For this report, the electron affinity, ionisation energy and minimum direct gap of 6 films that contain zinc were calculated with revPBE+D3(BJ) using Quantum ESPRESSO, and the results are collected in the following table. These calculations start from crystal structures which had been relaxed with PBE beforehand.

```
crystal,crystal structure,film,electron affinity (eV),ionisation energy (eV),minimum direct gap (eV)
Zn2TeSe(110),–,"9 Å, Se at the surface",3.947,5.4,1.4
Mg2Zn2HgTe5(11-20),R3m,9.0 Å,3.724,5.3,1.6
ZnSe(11-20),wurtzite,10.1 Å,3.698,5.7,2.0
Zn2SeS(11-20),P3m1,9.9 Å,3.580,5.8,2.2
ZnTe(110),–,"9 Å, Te at the surface",3.329,5.2,1.8
MgZnO2(11-20),P-6m2,8.8 Å,3.316,4.8,2.4
```

The minimum direct gap and the electron affinity appear to be inversely linked, since a larger minimum direct gap generally comes with a smaller electron affinity in this set. ZnSe(11-20) does not follow this trend, however: its minimum direct gap is larger than that of ZnTe(110) (2.0 eV against 1.8 eV), yet its electron affinity, 3.698 eV, is larger than the 3.329 eV of ZnTe(110).